Electron affinity, ionisation energy and band gap across films that contain oxygen

Below are 7 films that contain oxygen with their electron affinity, ionisation energy and band gap, each calculated with PBEsol using Quantum ESPRESSO. Structure relaxation was done separately, with PBE.

```
crystal,crystal structure,film,electron affinity (eV),ionisation energy (eV),band gap (eV)
Al2O3(0001),R-3c,8.8 Å,1.950,6.6,4.66
ScAlO3(001),C2/m,19.2 Å,2.335,6.1,3.79
ZnSnO3(10-11),R-3,8.8 Å,5.702,6.9,1.18
MgO(110),zinc blende,9.8 Å,2.754,5.6,2.83
NaNbO3(10-11),–,"9 Å, O at the surface",2.655,6.4,3.79
RbAlO2(010),Pna2_1,8.0 Å,1.846,4.6,2.77
SiGeO4(010),Cmmm,9.3 Å,5.772,7.6,1.81
```

The ionisation energy tends to be higher where the electron affinity is larger. Compare MgO(110) and Al2O3(0001): the electron affinity is 2.754 eV against 1.950 eV, the ionisation energy 5.6 eV against 6.6 eV, so MgO(110) combines a larger electron affinity with an ionisation energy that is lower.